## Values of effective hole mass and volume per atom for crystals that contain cadmium

Calculations with PBE in VASP 6.6.1 yield the effective hole mass and volume per atom of the 14 crystals that contain cadmium in the table.

| crystal | structure | hole mass (mₑ) | volume per atom (Å³) |
|---|---|---|---|
| Cd4Te3Se | Cm | 0.1 | 34.6 |
| CdSnPb4Te6 | P-3m1 | 0.2 | 33.8 |
| Zn3Cd4Te6Se | R3m | 0.2 | 32.4 |
| CdPb2S3 | P-3m1 | 0.5 | 24.9 |
| MgCd6Te6Se | Cm | 0.2 | 35.0 |
| MnCdTe2 | Pmn2_1 | 0.2 | 34.1 |
| Mg2Cd3HgTe6 | Cm | 0.2 | 35.7 |
| Cd2SiGeN4 | Pc | 1.2 | 12.9 |
| MgZn2Cd2Te5 | R3m | 0.2 | 33.2 |
| CdPb4Te2Se3 | Cm | 0.3 | 30.7 |
| BeCd2SeS2 | Imm2 | 0.3 | 22.8 |
| Mg3Zn4CdSe8 | P3m1 | 0.3 | 25.6 |
| Be2CdHgS4 | P3m1 | 0.6 | 20.0 |
| MgZnCd2O4 | P3m1 | 0.3 | 14.6 |

No crystal in the table exceeds the volume per atom of Mg2Cd3HgTe6 (35.7 Å³), and none falls below that of Cd2SiGeN4 (12.9 Å³). A larger volume per atom mostly goes with a smaller effective hole mass.

A counterexample is CdPb2S3, whose volume per atom of 24.9 Å³ is larger than the 14.6 Å³ of MgZnCd2O4, while its effective hole mass, 0.5 mₑ, is larger than the 0.3 mₑ found for MgZnCd2O4. The mean volume per atom is 33.7 Å³ for the 8 crystals that contain tellurium and 20.1 Å³ for all others. The slightly larger volumes usual for PBE lead to densities slightly below measured ones.